For 7 crystals of space group P2/m I computed the Debye temperature, Poisson's ratio, maximum zone-centre phonon frequency without LO shift and longitudinal speed of sound with SevenNet-0 in SevenNet, and the results are collected in the table below. These results do not show whether each crystal can be made in practice, and some of them exist only on paper.

```
crystal,elastic Debye temperature (K),Poisson's ratio,"max. phonon at Γ, no LO shift (cm⁻¹)",longitudinal speed of sound (km/s)
Ge6SeS5,255.0,0.2910,211.7,3.904
FeNi2Pt,309.8,0.3529,238.9,4.495
CoCu,342.9,0.3687,249.6,5.040
Li2CoGeO4,471.0,0.3333,549.3,5.914
MgCdB4C4,563.3,0.3514,1115.9,7.657
Hf2GeSnO8,496.2,0.2935,756.9,6.311
MnNi2Pt,302.2,0.3538,258.3,4.439
```

The maximum zone-centre phonon frequency without LO shift is highest for MgCdB4C4, at 1115.9 cm⁻¹, and lowest for Ge6SeS5, at 211.7 cm⁻¹. On the whole, a higher Debye temperature goes along with a higher maximum zone-centre phonon frequency without LO shift in this set. The trend breaks for FeNi2Pt relative to MnNi2Pt, where a higher Debye temperature (309.8 K rather than 302.2 K) comes with a maximum zone-centre phonon frequency without LO shift that is lower, namely 238.9 cm⁻¹ rather than 258.3 cm⁻¹.